Calculated band gap and formation energy for 7 crystals of space group Amm2 that contain nitrogen are given in the table. The calculations used PBE+D3(BJ) as implemented in CP2K. The mean atomic mass follows from the formula alone and was not calculated.

```
crystal     band gap (eV)  mean atomic mass (u)  formation energy (eV/atom)
AlB2N3                2.4                 15.10                      -0.705
GaB5P2N4              1.0                 20.15                      -0.312
GaB5P3N3              0.0                 21.56                      -0.057
Al3B3As2N4            0.3                 26.60                      -0.327
Al3B3Sb2N4            0.0                 34.41                      -0.070
SrCa3Zn2N4            0.7                 39.46                      -0.745
Ga3InAs2N2            0.0                 62.73                      -0.051
```

As a rule, though not without exceptions, a larger band gap goes together with a lower formation energy in this table. One departure from the trend: AlB2N3 has a larger band gap than SrCa3Zn2N4 (2.4 eV versus 0.7 eV), while its formation energy is higher (-0.705 eV/atom versus -0.745 eV/atom).